Lattice parameter a and formation energy for a set of crystals of space group Pmmn that contain nickel

The table lists the lattice parameter a and formation energy of 7 crystals of space group Pmmn that contain nickel, as calculated with r2SCAN in the unnamed plane-wave code.

| crystal | a (Å) | formation energy (eV/atom) |
|---|---|---|
| NiPtGe | 2.83 | -0.25 |
| TaVNi4 | 3.11 | -0.25 |
| NiSi | 2.97 | -0.41 |
| NbVNi4 | 3.57 | -0.21 |
| CoNiSi4 | 3.77 | -0.43 |
| VNi4Mo | 3.60 | -0.14 |
| HfVNi4 | 3.11 | -0.29 |

Within this set, the formation energy gives no clear indication of the lattice parameter a. Values of lattice parameter a extend from 2.83 Å, calculated for NiPtGe, up to 3.77 Å, calculated for CoNiSi4.